Calculated distance to the site's neighbours and substitution energy of phosphorus-doped crystals

The table lists the distance to the site's neighbours and substitution energy of 14 phosphorus-doped crystals, calculated with SevenNet-0+D3(BJ) in SevenNet 0.13.0.

| crystal | crystal structure | defect | mean distance to neighbours (Å) | substitution energy (eV) |
|---|---|---|---|---|
| Bi3Sb3Te5Se4 | P1 | P-doped, cell of 30 atoms | 2.76 | 1.313 |
| Sb4Te5Se | R3m | P-doped, cell of 40 atoms | 2.70 | 0.856 |
| Hf4TeSe6S | Pm | P-doped, cell of 24 atoms | 2.56 | 1.382 |
| HfSeS | P3m1 | P-doped, cell of 27 atoms | 2.56 | 1.548 |
| HfS2 | CdI2 type | P-doped, cell of 27 atoms | 2.56 | 2.055 |
| Cd2SeS | Pm | P-doped, cell of 32 atoms | 2.48 | 1.630 |
| CrSi2 | P6_422 | P-doped, cell of 27 atoms | 2.48 | -0.015 |
| Al4Ga4Sb5As3 | Cm | P-doped, cell of 32 atoms | 2.40 | -0.719 |
| GaAs | zinc blende | P-doped, cell of 32 atoms | 2.36 | 1.249 |
| Ga2TeSe | P-6m2 | P-doped, cell of 32 atoms | 2.35 | 0.474 |
| GaS | P6_3/mmc | P-doped, cell of 32 atoms | 2.35 | 1.479 |
| Al2Ga3InN6 | Cm | P-doped, cell of 24 atoms | 2.32 | 3.032 |
| IrS2 | Pnma | P-doped, cell of 48 atoms | 2.31 | -0.188 |
| AlN | zinc blende | P-doped, cell of 54 atoms | 2.21 | 4.501 |

Extremes of distance to the site's neighbours: maximum 2.76 Å (P-doped Bi3Sb3Te5Se4), minimum 2.21 Å (P-doped AlN). No clear relation between distance to the site's neighbours and substitution energy appears in this table. Within the table, the 3 crystals that contain antimony show a mean distance to the site's neighbours of 2.62 Å, compared with 2.41 Å for those that do not. Pair with matching distance to the site's neighbours but differing substitution energy: P-doped Al2Ga3InN6 (2.32 Å, 3.032 eV) and P-doped IrS2 (2.31 Å, -0.188 eV).